Calculated distance to the site's neighbours and change in volume per atom of point defects in crystals that contain selenium

The data set covers 9 point defects in crystals that contain selenium. Their distance to the site's neighbours and change in volume per atom are computed values, from MACE-MPA-0+D3(BJ) calculations run in MACE 0.3.16.

```
crystal     crystal structure                                             defect  mean distance to neighbours (Å)  change in volume (%)
Zn5CdSe3S3               P3m1                                             20% Ga                             2.48                  2.80
Al2SeS                    R3m                         Cl-doped, cell of 32 atoms                             2.49                  0.14
GaInTeSe                 P3m1                          I-doped, cell of 32 atoms                             2.79                 -0.09
Bi2SeO2                I4/mmm                                           7.69% Te                             3.56                  0.58
ZrSnSe2S2                P3m1                         Bi-doped, cell of 24 atoms                             2.75                 -0.02
MoSe2                P6_3/mmc                                              25% V                             2.48                 -0.16
Se                     P3_221  3.7% Sb, +1.6% biaxial strain in the (0001) plane                             2.73                  0.43
HfSeS                    P3m1                         Te-doped, cell of 36 atoms                             2.85                  1.23
InCuSe2                 I-42d                         Tl-doped, cell of 32 atoms                             2.71                  0.49
```

Within this table, change in volume per atom and distance to the site's neighbours show no clear relationship. Of the crystals listed, MoSe2 with 25% V has the smallest change in volume per atom (-0.16 %) and Zn5CdSe3S3 with 20% Ga the largest (2.80 %).